UPET calculations with PET-OMat-S+D3(BJ) gave the density and volume per atom of the 16 crystals of four elements tabulated below. The mean atomic mass is not calculated but follows from the formula.

| crystal | structure | density (g/cm³) | volume per atom (Å³) | mean atomic mass (u) |
|---|---|---|---|---|
| Bi3Sb3Te5Se4 | Cm | 7.047 | 30.57 | 129.7 |
| BiSb3Te3Se3 | R3m | 6.724 | 29.48 | 119.4 |
| In2Sb2Te5Se | P1 | 6.632 | 29.80 | 119.0 |
| Cs2GePbBr6 | Fm-3m | 4.525 | 37.62 | 102.5 |
| AlGa4In2Sb7 | Imm2 | 5.388 | 30.55 | 99.1 |
| PtSnSe2S2 | C2/m | 6.660 | 22.27 | 89.3 |
| HfSnSe2S2 | P2/m | 6.053 | 23.74 | 86.5 |
| AlAgTeSe | I2_12_12_1 | 5.237 | 27.06 | 85.4 |
| Pt2Sn2SeS7 | P3m1 | 6.434 | 20.02 | 77.6 |
| MgZnSi2As4 | I-4 | 4.147 | 22.30 | 55.7 |
| BaTi2PbO6 | Fm-3m | 7.085 | 12.57 | 53.6 |
| LaAl2BiO6 | P4_2/mcm | 7.638 | 10.82 | 49.8 |
| Ca2Mg4Se3S3 | P2/m | 3.489 | 20.24 | 42.5 |
| TaNb3Ga4O16 | C2 | 6.313 | 10.90 | 41.4 |
| Cs2Li2SiO4 | P-1 | 4.304 | 15.94 | 41.3 |
| BaSrFeH6 | F-43m | 4.336 | 12.21 | 31.9 |

Crystals with a larger volume per atom mostly have a higher mean atomic mass. Against this, Cs2Li2SiO4 has a larger volume per atom than LaAl2BiO6 (15.94 Å³ against 10.82 Å³) but a lower mean atomic mass (41.3 u against 49.8 u).